Table of band gaps for crystals of three elements

For 9 crystals of three elements, the band gaps were calculated with SCAN in VASP 6.6.1 and are given in the table. All calculations use structures relaxed earlier with r2SCAN. Mean atomic mass comes from the formula alone, not from the calculations.

```
crystal,band gap (eV),mean atomic mass (u)
SiAs2O7 (P6_3/m),3.9,29
SnSiO4 (Pnc2),3.2,35
Cs2CoF6 (Fm-3m),1.0,49
VTeO4 (P2_1/c),0.9,40
Pb4Te3Se (C2/m),0.9,161
Sc4InN5 (R-3m),0.8,36
ScAuSi (P-6m2),0.0,90
Ta3NbC2 (Pm),0.0,110
GeSn3Se4 (P4/mmm),0.0,93
```

As a rule, a larger band gap goes with a lower mean atomic mass, though not in every case. Pb4Te3Se and ScAuSi do not fit. The band gap is larger for Pb4Te3Se (0.9 eV against 0.0 eV), while the mean atomic mass of Pb4Te3Se is higher (161 u against 90 u). Cs2CoF6 and Sc4InN5 also break the trend. Cs2CoF6 has the larger band gap, 1.0 eV against 0.8 eV, yet its mean atomic mass is higher than that of Sc4InN5, 49 u against 36 u. Mean band gap: 2.7 eV for the 3 crystals that contain oxygen, 0.5 eV for the rest.